## Computed minimum direct gap and mean nearest-neighbour distance of selected crystals of space group Pm-3m that contain nitrogen

Using r2SCAN as implemented in VASP, the minimum direct gap and mean nearest-neighbour distance of 13 crystals of space group Pm-3m that contain nitrogen were calculated. The results are shown below. The mean atomic mass is not a result of the calculations but follows directly from the formula.

| crystal | minimum direct gap (eV) | mean nearest-neighbour distance (Å) | mean atomic mass (u) |
|---|---|---|---|
| Ba3AsN | 0.219 | 2.930 | 100.18 |
| Sr3BiN | 0.573 | 2.832 | 97.17 |
| Sr3SbN | 0.544 | 2.812 | 79.73 |
| Ca3BiN | 0.739 | 2.650 | 68.64 |
| ScIn3N4 | 1.189 | 2.315 | 55.68 |
| AlIn3N4 | 2.042 | 2.274 | 53.43 |
| Ca3SbN | 0.723 | 2.631 | 51.20 |
| Mg3SbN | 1.323 | 2.350 | 41.74 |
| Sc3InN4 | 1.118 | 2.277 | 38.21 |
| Ca3PN | 1.145 | 2.551 | 33.04 |
| Mg3AsN | 2.065 | 2.273 | 32.37 |
| Al3InN4 | 4.070 | 2.124 | 31.47 |
| Mg3PN | 2.189 | 2.244 | 23.58 |

Among these crystals, Ba3AsN has the largest mean nearest-neighbour distance, at 2.930 Å, and Al3InN4 the smallest, at 2.124 Å. As a rule, though with some exceptions, the crystals with the larger mean nearest-neighbour distances have the smaller minimum direct gaps.

For Mg3SbN (mean nearest-neighbour distance 2.350 Å, minimum direct gap 1.323 eV) and Sc3InN4 (mean nearest-neighbour distance 2.277 Å, minimum direct gap 1.118 eV), the tendency fails: the larger mean nearest-neighbour distance belongs to Mg3SbN, yet its minimum direct gap is larger. Moving one element down its group gives the series Mg3PN 2.244 Å, Mg3AsN 2.273 Å, Mg3SbN 2.350 Å, and along it the mean nearest-neighbour distance grows with each step.